Calculated values of Debye temperature and bulk modulus follow for 10 crystals that contain chlorine. Method: LDA. Program: VASP. Mean atomic mass is not a calculated result. It follows from the formula.

\begin{tabular}{lrrrr}
\hline
crystal & structure & mean atomic mass (u) & elastic Debye temperature (K) & bulk modulus (GPa) \\
\hline
KCl & CsCl type & 37 & 286 & 29.2 \\
Cs3KCl4 & Im-3m & 72 & 202 & 25.4 \\
SrCl2 & fluorite & 53 & 251 & 44.2 \\
Cs2TeCl6 & Fm-3m & 67 & 171 & 19.3 \\
Cs2ICl & R-3m & 107 & 118 & 15.9 \\
CaCl2 & fluorite & 37 & 299 & 50.1 \\
K2TeCl6 & Fm-3m & 46 & 205 & 23.2 \\
BaCl2 & fluorite & 69 & 208 & 39.0 \\
CsCl & CsCl type & 84 & 188 & 25.0 \\
K2HCl & P4/mmm & 29 & 283 & 21.4 \\
\hline
\end{tabular}

Crystals with a higher Debye temperature mostly have a higher bulk modulus as well. K2HCl goes against this. Its Debye temperature is higher than that of Cs3KCl4 (283 K against 202 K), yet its bulk modulus is lower (21.4 GPa against 25.4 GPa).

The bulk modulus ranges from 15.9 GPa for Cs2ICl to 50.1 GPa for CaCl2. CaCl2 50.1 GPa, SrCl2 44.2 GPa, BaCl2 39.0 GPa: with one element going down the group, the bulk modulus decreases each time.